This table holds calculated volume per atom and elastic constant C33 for 10 crystals that contain tungsten. The method is r2SCAN, the unnamed program.

| crystal | structure | volume per atom (Å³) | C33 (GPa) |
|---|---|---|---|
| Nb2WCN2 | P-6m2 | 10.83 | 681.59 |
| ZrW3C4 | R-3m | 10.93 | 535.51 |
| Cu4W | I4/m | 12.40 | 270.75 |
| WMoC | P3m1 | 12.49 | 532.96 |
| Nb3Al2WC2 | P3m1 | 14.19 | 318.13 |
| Al5W | P6_322 | 15.10 | 316.01 |
| W5Mo3 | R32 | 16.05 | 416.10 |
| Ti3W5 | R32 | 16.16 | 271.75 |
| SrWO4 | I4_1/amd | 16.90 | 149.10 |
| HfWSi | P3m1 | 17.77 | 259.43 |

Crystals with a larger volume per atom mostly have a lower elastic constant C33. One exception is W5Mo3. Its volume per atom is larger than that of Cu4W, 16.05 Å³ against 12.40 Å³, but its elastic constant C33 is higher, 416.10 GPa against 270.75 GPa.